We calculated Drude plasma energy and Fermi velocity for 7 crystals of two elements. The runs used PBE in VASP 6.6.1. Results are in the table.

\begin{tabular}{lrr}
\hline
crystal & Drude plasma energy (eV) & mean Fermi velocity (×10⁵ m/s) \\
\hline
In3Cu (P4/mmm) & 8.4 & 9.9 \\
Ga2Pt (antifluorite) & 7.9 & 9.7 \\
AlSb (I4\_1/amd) & 8.4 & 10.3 \\
CoIr (C2/m) & 5.5 & 3.0 \\
Al2Pt (antifluorite) & 7.9 & 9.9 \\
TiNi (P4/mmm) & 5.8 & 3.2 \\
ZrB (rock salt) & 6.7 & 6.4 \\
\hline
\end{tabular}

In most cases, a higher Drude plasma energy goes with a higher Fermi velocity. The Fermi velocity of AlSb is the highest in the set (10.3 ×10⁵ m/s). The Fermi velocity of CoIr is the lowest (3.0 ×10⁵ m/s).